## Calculated values for crystals that contain arsenic, minimum optical phonon frequency and basal-plane lattice thermal conductivity at 300 K

The following table gives calculated minimum optical phonon frequency and basal-plane lattice thermal conductivity at 300 K for 12 crystals that contain arsenic. The calculations used PBEsol and were carried out in the unnamed code.

| crystal | structure | min. optical phonon at Γ (cm⁻¹) | basal-plane lattice thermal conductivity at 300 K (W/(m K)) |
|---|---|---|---|
| CdSiAs2 | I-42d | 44.9 | 7 |
| Ga2InAs2P | P3m1 | 43.6 | 17 |
| Ga6Sb2AsP3 | P3m1 | 33.9 | 20 |
| Ga6SbAs4P | P3m1 | 33.6 | 22 |
| Al7Sb6As | R3m | 29.7 | 27 |
| Al5SbAsP3 | R3m | 45.6 | 29 |
| Ga7As6P | R3m | 35.1 | 30 |
| Ga3AlAs4 | R3m | 48.6 | 32 |
| AlGa4As2P3 | R3m | 46.9 | 32 |
| Ga5As3P2 | R3m | 45.9 | 32 |
| GaAlAs2 | P-4m2 | 69.1 | 38 |
| B7Sb2As2P3 | R3m | 66.4 | 202 |

In most rows, a higher basal-plane lattice thermal conductivity at 300 K is paired with a higher minimum optical phonon frequency. Treat this as a tendency, not a rule. When Al7Sb6As and CdSiAs2 are compared, the tendency is reversed: Al7Sb6As has the higher basal-plane lattice thermal conductivity at 300 K, 27 W/(m K) against 7 W/(m K), yet its minimum optical phonon frequency is lower, 29.7 cm⁻¹ against 44.9 cm⁻¹. The minimum optical phonon frequency spans a range from 29.7 cm⁻¹ for Al7Sb6As up to 69.1 cm⁻¹ for GaAlAs2. The calculations cover structures regardless of whether they can be made. Some of these crystals exist only on paper.